For 13 crystals of four elements, effective electron mass, formation energy and band gap were calculated with VASP at the PBE level, and the results are collected below. The mean atomic mass is not a calculated result but follows from the formula. Band gaps calculated with PBE are usually smaller than measured ones. Some of these crystals exist only on paper, and calculations like these do not tell whether all of them can be made.

| crystal | structure | electron mass (mₑ) | mean atomic mass (u) | formation energy (eV/atom) | band gap (eV) |
|---|---|---|---|---|---|
| Cs2Ca2Br5Cl | I4/mmm | 0.350 | 78.1 | −2.11 | 4.420 |
| Hf2SiGeO8 | Cm | 0.758 | 48.8 | −2.73 | 4.314 |
| LaIn3B4O12 | R32 | 0.546 | 35.9 | −2.31 | 3.236 |
| Sc2ZrHfO7 | Cmc2_1 | 2.474 | 42.9 | −3.29 | 2.967 |
| MgGa4CdO8 | F-43m | 0.231 | 38.8 | −1.87 | 2.148 |
| MgGaInO4 | Imma | 0.257 | 39.0 | −1.98 | 2.094 |
| SiGeTeS3 | P2 | 0.815 | 54.1 | −0.34 | 1.744 |
| ZrHfSi8C10 | Cm | 0.358 | 30.7 | −0.14 | 0.773 |
| Al2GaIn3N6 | P31m | 0.112 | 46.0 | −0.40 | 0.695 |
| Zn2CdSeS2 | P3m1 | 0.113 | 64.4 | −0.68 | 0.541 |
| Al3GaIn2As6 | Cm | 0.043 | 69.2 | −0.37 | 0.498 |
| TlBiTeSe | C2/m | 0.109 | 155.0 | −0.37 | 0.392 |
| Y2In3BP6 | Cm | 0.318 | 59.9 | −0.38 | 0.299 |

As a rule, a larger band gap goes along with a lower formation energy in this table. For ZrHfSi8C10 and Y2In3BP6, things go the other way: ZrHfSi8C10 leads in band gap with 0.773 eV against 0.299 eV, but its formation energy is higher, at −0.14 eV/atom compared with −0.38 eV/atom. Cs2Ca2Br5Cl and Sc2ZrHfO7 also go against the tendency. Although the band gap of Cs2Ca2Br5Cl is larger (4.420 eV against 2.967 eV), its formation energy of −2.11 eV/atom is higher than the −3.29 eV/atom found for Sc2ZrHfO7.